Calculated values of mean nearest-neighbour distance and minimum optical phonon frequency for 6 crystals of space group Fd-3m that contain oxygen follow. Method: SevenNet-l3i5. Program: SevenNet 0.13.0. The formula, not the calculation, gives the mean atomic mass.

| crystal | mean nearest-neighbour distance (Å) | mean atomic mass (u) | min. optical phonon at Γ (cm⁻¹) |
|---|---|---|---|
| LiReO4 | 1.8084 | 43 | 60.8 |
| Sc2Sn2O7 | 2.1012 | 40 | −81.1 |
| Sc2Ti2O7 | 1.9998 | 27 | −153.1 |
| Ru3O4 | 2.0342 | 52 | −153.8 |
| Sc2Hf2O7 | 2.1006 | 51 | −156.3 |
| Sc2Zr2O7 | 2.1293 | 35 | −170.1 |

Sc2Zr2O7 has the largest mean nearest-neighbour distance in the table (2.1293 Å), LiReO4 the smallest mean nearest-neighbour distance (1.8084 Å). Where the minimum optical phonon frequency is higher, the mean nearest-neighbour distance is mostly smaller.

Sc2Sn2O7 and Ru3O4 run against the tendency. Sc2Sn2O7 has the higher minimum optical phonon frequency, −81.1 cm⁻¹ against −153.8 cm⁻¹, yet the larger mean nearest-neighbour distance, 2.1012 Å against 2.0342 Å. The mean nearest-neighbour distance shows no steady trend down the group: Sc2Ti2O7 1.9998 Å, Sc2Zr2O7 2.1293 Å, Sc2Hf2O7 2.1006 Å. Negative entries in the phonon table denote imaginary frequencies. Their presence shows that the structure is not stable in this form.